Calculations with r2SCAN in GPAW 26.7.0 were carried out for 16 crystals of two elements. The table lists the resulting Young's modulus, transverse speed of sound and formation energy.

```
crystal     structure  Young's modulus (GPa)  transverse speed of sound (km/s)  formation energy (eV/atom)
CsBr        CsCl type                   23.6                             1.471                       -2.13
TiC         rock salt                  469.8                             6.313                       -1.03
AlRu        CsCl type                  296.6                             3.819                       -0.71
TiH2           I4/mmm                   53.1                             2.179                       -0.54
CdTe           P6_422                   49.1                             1.704                       -0.47
CdTe           P3_121                   49.1                             1.705                       -0.47
CaIn3      Cu3Au type                   60.5                             1.953                       -0.41
TiC       zinc blende                  127.6                             3.499                       -0.36
Mg2Ge    antifluorite                  114.5                             3.983                       -0.34
PdTe2            Pa-3                   61.5                             1.665                       -0.30
RuSb2            Pnnm                  213.8                             3.152                       -0.30
InSb         wurtzite                   56.7                             1.996                       -0.24
LiAl            Fd-3m                   95.0                             4.791                       -0.19
CoGe2        fluorite                  110.7                             2.287                       -0.03
WSe3        ReO3 type                   89.1                             2.393                        0.21
Ge5C3           P-43m                  257.4                             4.332                        0.57
```

In most cases, the crystals with the higher Young's modulus also showed the higher transverse speed of sound. The trend did not hold for RuSb2 compared with LiAl. Although RuSb2 had the higher Young's modulus (213.8 GPa versus 95.0 GPa), its transverse speed of sound (3.152 km/s) was lower than that of LiAl (4.791 km/s). The upper end of the transverse speed of sound range was 6.313 km/s, for TiC (rock salt). The lower end was 1.471 km/s, for CsBr.